Calculated formation energy, effective electron mass and volume per atom for crystals of space group Imm2

Here we report the formation energy, effective electron mass and volume per atom for 10 crystals of space group Imm2, all calculated with LDA using CP2K.

| crystal | formation energy (eV/atom) | electron mass (mₑ) | volume per atom (Å³) |
|---|---|---|---|
| ZnCdHgTe3 | -0.3016 | 0.03 | 31.505 |
| Cd5TeSeS3 | -0.5627 | 0.06 | 26.692 |
| Zn5Te2Se2S | -0.5959 | 0.10 | 23.261 |
| Zn7SeS6 | -0.9043 | 0.15 | 19.123 |
| Mg5Te2Se2S | -1.0555 | 0.18 | 27.795 |
| SiGeSn2O8 | -2.1098 | 0.25 | 10.036 |
| YSc2In2N5 | -1.3476 | 0.26 | 12.121 |
| GaB2P3 | -0.3150 | 0.32 | 13.722 |
| ZrSiGeSnO8 | -2.5370 | 0.34 | 10.240 |
| Cs3KAg4O4 | -0.8765 | 0.43 | 24.166 |

At 31.505 Å³, the volume per atom of ZnCdHgTe3 is the largest in the table. SiGeSn2O8 sits at the other end with 10.036 Å³. In most cases, a crystal whose formation energy is higher also has a larger volume per atom. Compare GaB2P3 with Mg5Te2Se2S: GaB2P3 has a higher formation energy (-0.3150 eV/atom against -1.0555 eV/atom), and still its volume per atom is smaller (13.722 Å³ against 27.795 Å³). For the 4 crystals that contain tellurium, the volume per atom averages 27.313 Å³, compared with 14.901 Å³ for the rest.

Measured volumes are usually slightly larger than those from LDA, and measured densities slightly lower. These results describe crystals that may or may not be made in practice, and some of them exist only on paper.